Sheets that contain tungsten: layer spacing, energy above the bulk and band gap

Listed here are 12 sheets that contain tungsten together with their layer spacing, energy above the bulk and band gap, each value having been calculated at the rev-vdW-DF2 level in CP2K 2026.2.

| crystal | form | layer spacing (Å) | energy above the bulk (J/m²) | band gap (eV) |
|---|---|---|---|---|
| ReW2MoS8 | 2 layers | 6.12 | 0.52 | 0.000 |
| WMoO6 | 2 layers | 7.11 | 0.40 | 0.317 |
| WTe2 | 3 layers | 7.15 | 0.38 | 0.964 |
| WSe2 | 4 layers | 6.63 | 0.38 | 1.118 |
| W2MoSe3S3 | 2 layers | 6.46 | 0.38 | 1.303 |
| WMoTe3S | 2 layers | 7.12 | 0.36 | 0.405 |
| WS2 | 4 layers | 6.22 | 0.40 | 1.121 |
| WMoSe2S2 | 2 layers | 6.35 | 0.41 | 0.986 |
| W2MoSe2S4 | 2 layers | 6.36 | 0.40 | 1.358 |
| TaWS4 | 3 layers | 6.03 | 0.51 | 0.000 |
| NbWTe2S2 | 2 layers | 6.46 | 0.50 | 0.000 |
| WAsBr | 2 layers | 6.47 | 0.48 | 0.000 |

A larger layer spacing is usually accompanied by a lower energy above the bulk in this table. Not every pair follows the trend. NbWTe2S2, whose layer spacing is larger than that of WS2 (6.46 Å versus 6.22 Å), has an energy above the bulk of 0.50 J/m², which is higher than the 0.40 J/m² found for WS2. The layer spacing ranges from 6.03 Å for TaWS4 to 7.15 Å for WTe2. A mean layer spacing of 6.91 Å is found for the 3 entries that contain tellurium, against 6.42 Å for the rest of the table. With layer spacings of 6.46 Å and 6.47 Å, W2MoSe3S3 and WAsBr are almost alike in this respect, whereas their energies above the bulk, 0.38 J/m² and 0.48 J/m², are clearly apart.